### Calculated distance to the site's neighbours and substitution energy of point defects in crystals that contain oxygen

Using SIESTA 5.4.2 at the PW91 level, the distance to the site's neighbours and substitution energy were obtained for 6 point defects in crystals that contain oxygen. They are listed below.

\begin{tabular}{lrrrr}
\hline
crystal & crystal structure & defect & mean distance to neighbours (Å) & substitution energy (eV) \\
\hline
Ba2ZrTiO6 & Fm-3m & Pb-doped, cell of 40 atoms & 2.908 & 4.5 \\
Cd2As2O7 & C2/m & Cl-doped, cell of 33 atoms & 2.824 & 1.1 \\
Na2CaOF2 & P4/mmm & Li-doped, cell of 24 atoms & 2.166 & -0.4 \\
Zn2SiO4 & I-42d & In-doped, cell of 28 atoms & 2.071 & 6.5 \\
ZrHf2TiO8 & Pmm2 & N-doped, cell of 24 atoms & 1.968 & 4.9 \\
WMoO6 & P4mm & V-doped, cell of 32 atoms & 1.832 & 0.4 \\
\hline
\end{tabular}

No clear link between the distance to the site's neighbours and the substitution energy can be seen here. The extremes of substitution energy are In-doped Zn2SiO4 with 6.5 eV and Li-doped Na2CaOF2 with -0.4 eV. Energies are given for neutral defects, taking the pure elements as the source and sink of atoms.